The substitution energy, distance to the site's neighbours and density of states near the Fermi level shown in the table for 15 point defects in crystals that contain strontium are not measured but computed, using r2SCAN as implemented in the unnamed plane-wave code.

| crystal | crystal structure | defect | substitution energy (eV) | mean distance to neighbours (Å) | DOS within 0.4 eV of the Fermi level (states/eV per atom) |
|---|---|---|---|---|---|
| SrCuO2 | P4/mmm | F-doped, cell of 32 atoms | -1.711 | 2.079 | 0.17 |
| Ba2SrSi6 | P-1 | Rb-doped, cell of 36 atoms | 1.552 | 3.723 | 0.25 |
| Sr6TaO8 | Fm-3m | Ca-doped, cell of 30 atoms | -0.143 | 2.474 | 0.28 |
| Sr3LaSi8 | R32 | Ge-doped, cell of 24 atoms | -0.092 | 2.463 | 0.33 |
| Sr2Ti2Sb2OF2 | I4/mmm | Sn-doped, cell of 36 atoms | 1.049 | 2.889 | 0.33 |
| Sr2TiRuO6 | P4/mmm | La-doped, cell of 40 atoms | -1.933 | 2.724 | 0.34 |
| SrPd2As2 | P4/mmm | Pt-doped, cell of 30 atoms | 0.170 | 2.551 | 0.35 |
| SrPt2Si | P6_222 | La-doped, cell of 36 atoms | -0.596 | 3.519 | 0.37 |
| SrGa2Au2 | Cmme | Al-doped, cell of 30 atoms | -0.179 | 2.578 | 0.40 |
| SrNb3O6 | R3m | Y-doped, cell of 70 atoms | -0.355 | 2.588 | 0.41 |
| Sr2InPd2 | C2/c | Sn-doped, cell of 30 atoms | -0.324 | 2.753 | 0.43 |
| Sr2AlGa3Au4 | C222 | Pd-doped, cell of 30 atoms | -0.162 | 2.535 | 0.43 |
| Sr2RuO4 | I4/mmm | N-doped, cell of 35 atoms | 4.186 | 1.795 | 0.51 |
| SrNi2Ge | P6_3/mmc | Ag-doped, cell of 32 atoms | 0.740 | 2.604 | 0.56 |
| SrHg | CsCl type | In-doped, cell of 32 atoms | 0.055 | 3.472 | 0.64 |

Rb-doped Ba2SrSi6 stands out with a distance to the site's neighbours of 3.723 Å, the largest in the table, while the distance to the site's neighbours of N-doped Sr2RuO4, at 1.795 Å, is the smallest. In this table, the distance to the site's neighbours and the density of states near the Fermi level show no clear relation to each other. A close similarity in distance to the site's neighbours does not guarantee one in density of states near the Fermi level. La-doped SrPt2Si (3.519 Å) and In-doped SrHg (3.472 Å) are a case in point, with a density of states near the Fermi level of 0.37 states/eV per atom and 0.64 states/eV per atom. If we separate out the 3 crystals that contain silicon, their mean distance to the site's neighbours is 3.235 Å, while the others average 2.587 Å. The defects considered here are neutral, and their energies refer to atoms exchanged with the pure elements.